We calculate the minimum direct gap and mean nearest-neighbour distance of 18 sheets that contain sulfur with r2SCAN+rVV10, using VASP 6.6.1, and collect the values in the table below.

<table>
<tr><th>crystal</th><th>form</th><th>minimum direct gap (eV)</th><th>mean nearest-neighbour distance (Å)</th></tr>
<tr><td>GeSb2S4</td><td>single layer</td><td>0.5</td><td>2.64</td></tr>
<tr><td>WSeS</td><td>3 layers</td><td>0.6</td><td>2.45</td></tr>
<tr><td>Ge2Sb2S5</td><td>turned 180°, S over S</td><td>0.7</td><td>2.67</td></tr>
<tr><td>GeSb2Te2S2</td><td>single layer</td><td>1.0</td><td>2.78</td></tr>
<tr><td>Sb4Te2Se3S</td><td>single layer</td><td>1.1</td><td>2.84</td></tr>
<tr><td>Hf2TiS6</td><td>single layer</td><td>1.4</td><td>2.47</td></tr>
<tr><td>ZrSeS</td><td>turned 180°, S over Zr</td><td>1.5</td><td>2.61</td></tr>
<tr><td>MoTeS</td><td>single layer</td><td>1.5</td><td>2.52</td></tr>
<tr><td>Sn2SeS</td><td>2 layers</td><td>1.5</td><td>2.63</td></tr>
<tr><td>SiSeS</td><td>2 layers</td><td>1.6</td><td>2.37</td></tr>
<tr><td>Mo2Se3S</td><td>single layer</td><td>1.6</td><td>2.47</td></tr>
<tr><td>WTeS</td><td>single layer</td><td>1.7</td><td>2.53</td></tr>
<tr><td>MoSeS</td><td>single layer</td><td>1.7</td><td>2.45</td></tr>
<tr><td>WS2</td><td>parallel, S over a hollow</td><td>1.9</td><td>2.41</td></tr>
<tr><td>In2SeS</td><td>single layer</td><td>2.2</td><td>2.58</td></tr>
<tr><td>GaInS2</td><td>single layer</td><td>2.6</td><td>2.43</td></tr>
<tr><td>Ga2SeS</td><td>single layer</td><td>2.9</td><td>2.39</td></tr>
<tr><td>Al2SeS</td><td>single layer</td><td>3.0</td><td>2.38</td></tr>
</table>

In most cases, a crystal with a larger minimum direct gap has a smaller mean nearest-neighbour distance. The tendency does not hold for ZrSeS and WSeS. With 1.5 eV against 0.6 eV, ZrSeS has the larger minimum direct gap, yet its mean nearest-neighbour distance is larger: 2.61 Å against 2.45 Å.

In2SeS and SiSeS form a further exception: In2SeS has the larger minimum direct gap (2.2 eV against 1.6 eV), yet its mean nearest-neighbour distance of 2.58 Å is larger than the 2.37 Å of SiSeS. The mean nearest-neighbour distance ranges from 2.37 Å for SiSeS to 2.84 Å for Sb4Te2Se3S.